**Table of mean nearest-neighbour distance, density and density of states near the Fermi level, crystals that contain silver**

The table lists the mean nearest-neighbour distance, density and density of states near the Fermi level of 12 crystals that contain silver. All values were calculated with PBEsol in Quantum ESPRESSO.

```
crystal             mean nearest-neighbour distance (Å)  density (g/cm³)  DOS within 0.2 eV of the Fermi level (states/eV per atom)
Ag2RhIr (P3m1)                                    2.684           14.034                                                      0.898
TaAgRu2 (Heusler)                                 2.696           13.512                                                      1.312
Ag3Au3Sb2 (R3m)                                   2.884           12.662                                                      0.412
AgAuPdSn2 (P3m1)                                  2.729           10.753                                                      0.315
Ni2AgSn (F-43m)                                   2.651            9.959                                                      0.589
Co2NiAg (R3m)                                     2.455            9.763                                                      0.923
MgCdAg2 (Heusler)                                 2.849            8.217                                                      0.261
Ti2Cu3Ag (P3m1)                                   2.631            7.840                                                      0.822
AlAg (Cmmm)                                       2.698            6.773                                                      0.269
AgAsPI (Pmm2)                                     2.554            6.205                                                      0.368
Sr2CrAgO4 (P4/mmm)                                2.188            5.918                                                      0.255
Sc2TiAgN4 (P-6m2)                                 2.042            4.923                                                      0.196
```

The density of states near the Fermi level is highest for TaAgRu2 and lowest for Sc2TiAgN4. The two values are 1.312 states/eV per atom and 0.196 states/eV per atom. In most cases, where the density of states near the Fermi level is higher, the density is higher. Compare Ti2Cu3Ag and AgAuPdSn2. Ti2Cu3Ag has the higher density of states near the Fermi level, 0.822 states/eV per atom against 0.315 states/eV per atom. Its density, 7.840 g/cm³, is still lower than the 10.753 g/cm³ of AgAuPdSn2. Likewise, Co2NiAg does not follow the tendency when set against Ag3Au3Sb2. Its density of states near the Fermi level is 0.923 states/eV per atom, while Ag3Au3Sb2 has 0.412 states/eV per atom. So Co2NiAg has the higher density of states near the Fermi level. Its density of 9.763 g/cm³ is still lower than the 12.662 g/cm³ of Ag3Au3Sb2.